For this entry we calculated the band gap and ionisation energy of 6 films with (001) faces, using LDA as implemented in VASP.

```
crystal,crystal structure,film,band gap (eV),ionisation energy (eV)
Si(001),diamond,"9.5 Å, H-capped",1.15,5.170
Na4Br2O(001),I4/mmm,7.3 Å,2.20,4.538
TiO2(001),P4_2/mnm,8.8 Å,2.41,6.639
MgO(001),rock salt,6.2 Å,3.63,5.521
RbF(001),rock salt,10.9 Å,5.15,6.058
LiF(001),rock salt,13.7 Å,7.15,8.007
```

No crystal in the table has a band gap above that of LiF(001) (7.15 eV) or below that of Si(001) (1.15 eV). Crystals with a larger band gap tend to have a higher ionisation energy as well, though this is a tendency and not a strict rule. For Na4Br2O(001) and Si(001) the rule breaks down. The band gap is 2.20 eV for Na4Br2O(001) and 1.15 eV for Si(001), while the ionisation energy is 4.538 eV for Na4Br2O(001) and 5.170 eV for Si(001), so the ionisation energy of Na4Br2O(001) is lower.